Crystals of space group Fmm2: band gaps

For 10 crystals of space group Fmm2, the band gaps were calculated with HSE06@PBE, using GPAW, and the results are collected in the following table. Structural relaxation was carried out beforehand, with rev-vdW-DF2. The mean atomic mass is included for reference. It is derived from the formula, not from the calculations.

```
crystal    band gap (eV)  mean atomic mass (u)
BN                   4.6                 12.41
B8AsN7               2.6                 16.22
Al2B3N5              3.7                 15.64
Pb8SeS7              1.5                122.56
GaN                  1.9                 41.87
In2B3N5              2.9                 33.21
B8PN7                2.9                 13.47
B8SbN7               1.7                 19.14
Sr2Pb2SO3            1.3                 83.71
AlB2N3               3.6                 15.10
```

- BN shows the largest band gap in the table (4.6 eV), while the smallest belongs to Sr2Pb2SO3 (1.3 eV).
- On the whole, the crystals with the higher mean atomic mass are those with the smaller band gap.
- An exception is Al2B3N5. Its mean atomic mass of 15.64 u exceeds the 13.47 u of B8PN7, but its band gap, 3.7 eV, is larger than that of B8PN7, 2.9 eV.
- Of the crystals in the table, 7 contain boron. Their mean band gap is 3.1 eV, and that of the others 1.6 eV.
- Along B8PN7 2.9 eV, B8AsN7 2.6 eV, B8SbN7 1.7 eV, where one element descends its group, the band gap falls steadily.